**Minimum direct gap, electron affinity and ionisation energy of sheets that contain tin**

We calculated the minimum direct gap, electron affinity and ionisation energy of 7 sheets that contain tin. The method was HSEsol. The program was VASP. The results are collected in the table below. Keep in mind how the structures were prepared. They were relaxed earlier with PBE+D3(BJ).

```
crystal                          form  minimum direct gap (eV)  electron affinity (eV)  ionisation energy (eV)
GeSnSe4                      2 layers                    0.841                   5.608                     6.3
GeSn3Se8                 single layer                    1.115                   5.420                     6.4
SnSe2                        4 layers                    1.494                   5.254                     6.4
ZrSnS4                   single layer                    1.727                   6.181                     7.2
SnSeS                        2 layers                    1.867                   5.094                     6.6
SnS2               parallel, S over S                    2.522                   5.131                     7.4
SnO2      parallel, O over a deeper O                    4.103                   5.844                     9.6
```

There is a tendency in the table. Crystals with a larger minimum direct gap generally show a higher ionisation energy. It holds for most crystals, but not necessarily for all. The trend has exceptions, and SnSeS and ZrSnS4 are one example. SnSeS has a larger minimum direct gap than ZrSnS4 (1.867 eV versus 1.727 eV). Still, the ionisation energy of SnSeS is lower (6.6 eV versus 7.2 eV). Let us compare averages. The 4 crystals that contain selenium have a mean minimum direct gap of 1.329 eV. The rest have a mean minimum direct gap of 2.784 eV.